Below are calculated values of transverse speed of sound, elastic constant C11 and lattice parameter a for 9 crystals with the zinc-blende structure. All calculations used PET-OMAD-S in UPET.

```
crystal  transverse speed of sound (km/s)  C11 (GPa)  a (Å)
AlN                                  5.95     282.19   4.38
BeS                                  5.10     151.35   4.84
BAs                                  4.54     243.32   4.78
AlAs                                 3.15      99.77   5.68
GaAs                                 2.66      97.14   5.66
AlSb                                 2.63      74.40   6.16
InAs                                 2.17      76.65   6.09
CuI                                  1.59      60.06   5.96
GaBi                                 1.44      50.71   6.33
```

Sorting by transverse speed of sound shows a tendency: a higher transverse speed of sound is usually paired with a higher elastic constant C11. Compare BeS and BAs. The transverse speed of sound is 5.10 km/s for BeS and 4.54 km/s for BAs, and the elastic constant C11 is 151.35 GPa for BeS and 243.32 GPa for BAs. The crystal with the higher transverse speed of sound thus has the lower elastic constant C11, against the tendency. Series with one element exchanged down a group: BAs 4.54 km/s, AlAs 3.15 km/s, GaAs 2.66 km/s, InAs 2.17 km/s. The transverse speed of sound falls at each step.